The table lists the band gaps of 11 crystals of space group R3m that contain phosphorus, which we calculate with PBE+D3(BJ) in CP2K. Before these calculations, the crystal structures are relaxed with PBE. The mean atomic mass follows from the formula alone and is not a result of the calculations.

| crystal | mean atomic mass (u) | band gap (eV) |
|---|---|---|
| In4Au3P7 | 90.50 | 0.000 |
| Ga2Sb3AsP4 | 70.35 | 0.000 |
| Ga2In3AsP4 | 68.27 | 0.277 |
| Ga3In4P7 | 63.23 | 0.491 |
| In4B3P7 | 50.61 | 0.000 |
| AlGa3P4 | 45.01 | 1.547 |
| Al2Ga3P5 | 41.80 | 1.642 |
| GaAlP2 | 39.66 | 1.600 |
| Al5As2P3 | 37.77 | 1.408 |
| Al4GaP5 | 33.25 | 1.593 |
| Li4CuAgP2 | 32.64 | 0.546 |

Close agreement in mean atomic mass, 33.25 u for Al4GaP5 and 32.64 u for Li4CuAgP2, comes with a clear difference in band gap, 1.593 eV and 0.546 eV. In most cases, the crystal with the higher mean atomic mass has the smaller band gap. The tendency does not hold for Al2Ga3P5 and Li4CuAgP2. With a mean atomic mass of 41.80 u, Al2Ga3P5 exceeds Li4CuAgP2 (32.64 u) in this respect, but its band gap of 1.642 eV is larger than that of Li4CuAgP2, which is 0.546 eV. Crystals that contain aluminium, 5 in number, reach a mean band gap of 1.558 eV, while the others reach 0.219 eV.